**Crystals that contain antimony: calculated band gap and maximum zone-centre phonon frequency without LO shift**

Here are the band gap and maximum zone-centre phonon frequency without LO shift I calculated for 9 crystals that contain antimony, using rVV10 as implemented in the unnamed code. I included the mean atomic mass, though it comes from the formula alone and not from the calculations.

```
crystal     structure  band gap (eV)  mean atomic mass (u)  max. phonon at Γ, no LO shift (cm⁻¹)
GeBi3SbSe7       P3m1          0.158                   115                                   184
InSbSe3           R3m          0.377                    95                                   191
NiSbS3           C2/m          0.000                    55                                   273
B6SbN5            R32          0.807                    21                                  1399
BSbN2            Pmma          0.000                    40                                  1052
SbBr3O           C2/m          0.000                    75                                   680
SiSbTe3           R-3          0.263                   107                                   467
AlGaB2Sb4        Pmm2          0.000                    76                                   636
B3SbN2       P6_3/mmc          0.000                    30                                  1208
```

The maximum zone-centre phonon frequency without LO shift and the mean atomic mass broadly run against each other here, so that a higher maximum zone-centre phonon frequency without LO shift usually comes with a lower mean atomic mass. Not every pair fits, though. AlGaB2Sb4 has a maximum zone-centre phonon frequency without LO shift of 636 cm⁻¹ and NiSbS3 one of 273 cm⁻¹, so AlGaB2Sb4 is the one with the higher maximum zone-centre phonon frequency without LO shift, and still its mean atomic mass of 76 u is higher than the 55 u of NiSbS3. B6SbN5 comes out with the highest maximum zone-centre phonon frequency without LO shift in the table (1399 cm⁻¹), and GeBi3SbSe7 with the lowest maximum zone-centre phonon frequency without LO shift (184 cm⁻¹).